## Table of basal-plane Drude plasma energy, basal-plane product of resistivity and mean free path and bulk modulus for elemental crystals

This table holds the basal-plane Drude plasma energy, basal-plane product of resistivity and mean free path and bulk modulus of 12 elemental crystals. The numbers come from PBE calculations run in VASP 6.6.1.

| crystal | structure | basal-plane Drude plasma energy (eV) | basal-plane product of resistivity and mean free path (×10⁻¹⁶ Ω m²) | bulk modulus (GPa) |
|---|---|---|---|---|
| Tc | hcp | 7.490 | 5.659 | 302.2 |
| In | I4/mmm | 10.121 | 7.378 | 35.3 |
| Ag | P6_3/mmc | 8.834 | 8.638 | 91.1 |
| Ag | hcp | 8.889 | 8.421 | 91.1 |
| Ir | hcp | 8.351 | 5.000 | 346.9 |
| Mg | hcp | 7.554 | 9.797 | 36.8 |
| Bi | R-3m | 2.356 | 76.975 | 29.7 |
| Co | hcp | 6.111 | 7.221 | 214.8 |
| Os | hcp | 7.869 | 6.487 | 407.7 |
| Au | bcc | 9.015 | 8.411 | 139.5 |
| Zr | hcp | 3.783 | 16.220 | 93.7 |
| Ru | hcp | 8.317 | 5.212 | 315.0 |

The bulk modulus is highest for Os (407.7 GPa) and lowest for Bi (29.7 GPa). As a rule, a higher bulk modulus comes with a smaller basal-plane product of resistivity and mean free path. There may be exceptions.

Take Zr and In. The bulk modulus of Zr is higher (93.7 GPa vs. 35.3 GPa), but its basal-plane product of resistivity and mean free path is larger (16.220 ×10⁻¹⁶ Ω m² vs. 7.378 ×10⁻¹⁶ Ω m²). This goes against the trend. Os and Ru are also an exception. Os has the higher bulk modulus (407.7 GPa against 315.0 GPa). But its basal-plane product of resistivity and mean free path is larger: 6.487 ×10⁻¹⁶ Ω m² against 5.212 ×10⁻¹⁶ Ω m².